### Poisson's ratio, elastic constant C33 and mean nearest-neighbour distance of crystals that contain phosphorus

Here we look at 17 crystals that contain phosphorus. For each one, LDA calculations in CP2K 2026.2 gave the Poisson's ratio, elastic constant C33 and mean nearest-neighbour distance shown in the table.

```
crystal            Poisson's ratio  C33 (GPa)  mean nearest-neighbour distance (Å)
BPO4 (I-4)                   0.124        174                               1.4703
Al2PN (R3m)                  0.280        280                               2.0088
Al2PN (P-4m2)                0.276        153                               2.0754
Al3P2N (I-4m2)               0.273        139                               2.1468
Al3As2P (P3m1)               0.261        157                               2.3927
As3P (R-3m)                  0.208         69                               2.4042
AlInAsP (P3m1)               0.285        149                               2.4177
Al4SbAsP2 (P-42m)            0.262        114                               2.4188
Al2InAs2P (I-4m2)            0.278        105                               2.4380
Al2InSbP2 (I-4m2)            0.272        104                               2.4520
Sn3P4 (P6_3/m)               0.351         84                               2.4901
CdSnP2 (I-42d)               0.289         96                               2.5013
In2AsP (P3m1)                0.299        125                               2.5551
In3As2P (I-4m2)              0.297         89                               2.5794
In4SbAsP2 (P-42m)            0.301         85                               2.5928
AlIn2Sb2P (I-4m2)            0.281         83                               2.6048
In4Sb3P (P-4m2)              0.295         72                               2.7112
```

Where the mean nearest-neighbour distance is larger, the Poisson's ratio is usually higher too. One pair that goes against it is Al4SbAsP2 (mean nearest-neighbour distance 2.4188 Å, Poisson's ratio 0.262) and Al2PN (R3m) (mean nearest-neighbour distance 2.0088 Å, Poisson's ratio 0.280). Al4SbAsP2 has the larger mean nearest-neighbour distance, yet its Poisson's ratio is lower.